For 19 crystals of space group I4/mmm that contain oxygen, we calculated the Young's modulus and elastic constant C13 with SevenNet-0, using SevenNet 0.13.0. The results are collected in the table below. The mean atomic mass in the table is not a calculated quantity. It follows directly from the chemical formula.

| crystal | Young's modulus (GPa) | C13 (GPa) | mean atomic mass (u) |
|---|---|---|---|
| Hf2TiC2O | 314 | 109 | 74.14 |
| Zr2NbO6 | 214 | 113 | 41.26 |
| Sr4Hf3O10 | 204 | 79 | 61.53 |
| Mg6CdO7 | 195 | 100 | 26.45 |
| Ba3Zr2O7 | 160 | 68 | 58.87 |
| Ba3Sn2O7 | 144 | 67 | 63.45 |
| CaZn2O3 | 137 | 104 | 36.47 |
| SrCaCr2O4 | 128 | 27 | 36.96 |
| CaLa2Cu2O6 | 114 | 73 | 49.18 |
| SrCaCo2O4 | 103 | 43 | 38.70 |
| La2Cu2PbO6 | 98 | 87 | 64.37 |
| Sc2TeO2 | 80 | 34 | 49.90 |
| Ba4CaO5 | 77 | 35 | 66.94 |
| Ba4CdO5 | 74 | 32 | 74.17 |
| Sr4P2O | 67 | 33 | 61.20 |
| Sc2SeO2 | 59 | 44 | 40.18 |
| Sr4As2O | 49 | 25 | 73.76 |
| Sr4Sb2O | 42 | 25 | 87.14 |
| Sr4Bi2O | 35 | 25 | 112.06 |

The 7 crystals that contain strontium have a mean elastic constant C13 of 37 GPa, compared with 72 GPa for the rest. As a rule, though not a strict one, the Young's modulus increases along with the elastic constant C13. Sc2SeO2 and SrCaCr2O4 run against this pattern. Sc2SeO2 has the higher elastic constant C13 (44 GPa vs. 27 GPa), and still its Young's modulus, 59 GPa, is lower than the 128 GPa found for SrCaCr2O4.